Listed are 10 crystals that contain oxygen with their maximum zone-centre phonon frequency without LO shift, minimum optical phonon frequency and mean nearest-neighbour distance, as calculated with PET-MAD-S 1.6 in UPET.

| crystal | max. phonon at Γ, no LO shift (cm⁻¹) | min. optical phonon at Γ (cm⁻¹) | mean nearest-neighbour distance (Å) |
|---|---|---|---|
| Si3GeO8 (Cmmm) | 913 | 217.6 | 1.77 |
| NaScW2O8 (I-4) | 928 | 87.7 | 1.88 |
| BaSrO2 (R-3m) | 417 | 78.4 | 2.65 |
| Ba2CuClO2 (R-3m) | 652 | 45.1 | 2.31 |
| TaAgO3 (cubic perovskite) | 544 | -32.0 | 2.14 |
| Ta3SbO10 (Pmm2) | 981 | -43.5 | 1.93 |
| KBiO2 (R-3m) | 408 | -67.5 | 2.52 |
| TiGeO3 (P4mm) | 833 | -126.0 | 1.90 |
| WMoO6 (Imma) | 1006 | -229.3 | 1.80 |
| Na2TiCrO6 (P4/mmm) | 743 | -460.4 | 1.99 |

Where the maximum zone-centre phonon frequency without LO shift is higher, the mean nearest-neighbour distance is mostly smaller. Ta3SbO10 departs from this. Its maximum zone-centre phonon frequency without LO shift is higher than that of Si3GeO8 (981 cm⁻¹ against 913 cm⁻¹), yet its mean nearest-neighbour distance is larger (1.93 Å against 1.77 Å). BaSrO2 has the largest mean nearest-neighbour distance in the table, 2.65 Å. The smallest mean nearest-neighbour distance, 1.77 Å, belongs to Si3GeO8.

Frequencies listed as negative are imaginary, which shows that the structure is not stable in this form. Some of these crystals exist only on paper, and calculations of this kind cannot show which of them can be made.